Data set on crystals that contain sulfur, with band gap, effective hole mass and effective electron mass

Listed are 16 crystals that contain sulfur with their band gap, effective hole mass and effective electron mass, as calculated in GPAW with PBEsol. Relaxation of the structures had been done with r2SCAN, ahead of the calculations listed here. The mean atomic mass was not calculated but followed from the formula.

| crystal | structure | band gap (eV) | hole mass (mₑ) | mean atomic mass (u) | electron mass (mₑ) |
|---|---|---|---|---|---|
| Mg3Be3Cd2S8 | Cmm2 | 2.71 | 0.57 | 36 | 0.24 |
| K2Na2H4Se3S | Cm | 2.42 | 0.79 | 33 | 0.32 |
| Mg3Zn2BeCd2S8 | Cmm2 | 2.24 | 0.54 | 43 | 0.20 |
| PbSb2S3O3 | Cm | 1.74 | 1.18 | 66 | 0.68 |
| Sc2CuAgS4 | I-42m | 1.39 | 1.27 | 49 | 1.39 |
| ZrSnS4 | I-4 | 1.30 | 1.24 | 56 | 0.65 |
| VCu3SeS3 | R3m | 0.91 | 0.67 | 52 | 1.55 |
| MgCu2SiSe3S | Cm | 0.87 | 0.38 | 56 | 0.13 |
| LiNbS3 | R3c | 0.79 | 0.79 | 39 | 0.75 |
| Zn3CdTeSe2S | Cm | 0.78 | 0.22 | 78 | 0.09 |
| BaTiS3 | P3m1 | 0.64 | 0.88 | 56 | 0.82 |
| Zn4TeSeS2 | Pm | 0.64 | 0.27 | 67 | 0.13 |
| Zn2Cd2TeSe2S | P2 | 0.55 | 0.17 | 84 | 0.07 |
| Hf2Sn2Te3Se4S | P1 | 0.46 | 0.72 | 110 | 0.60 |
| GaCuSeS | P-4 | 0.44 | 0.22 | 61 | 0.07 |
| Cd4TeSe2S | P-42m | 0.42 | 0.13 | 96 | 0.05 |

In band gap, the table spanned 0.42 eV (Cd4TeSe2S) to 2.71 eV (Mg3Be3Cd2S8). Where the mean atomic mass was higher, the band gap was mostly smaller. The comparison of PbSb2S3O3 with LiNbS3 ran the other way. With 66 u against 39 u, PbSb2S3O3 had the higher mean atomic mass, yet its band gap of 1.74 eV was larger than the 0.79 eV of LiNbS3. Zn3CdTeSe2S and GaCuSeS were a further exception: Zn3CdTeSe2S had the higher mean atomic mass (78 u against 61 u), yet its band gap was larger than that of GaCuSeS (0.78 eV against 0.44 eV). Of the crystals listed, 3 contain magnesium. Their mean band gap was 1.94 eV, that of the others 0.96 eV. With a mean atomic mass of 66 u, PbSb2S3O3 was close to Zn4TeSeS2 at 67 u. In band gap, however, the two stood apart, at 1.74 eV and 0.64 eV.

The band gaps from PBEsol are likely to be smaller than measured band gaps, as is usual for this method.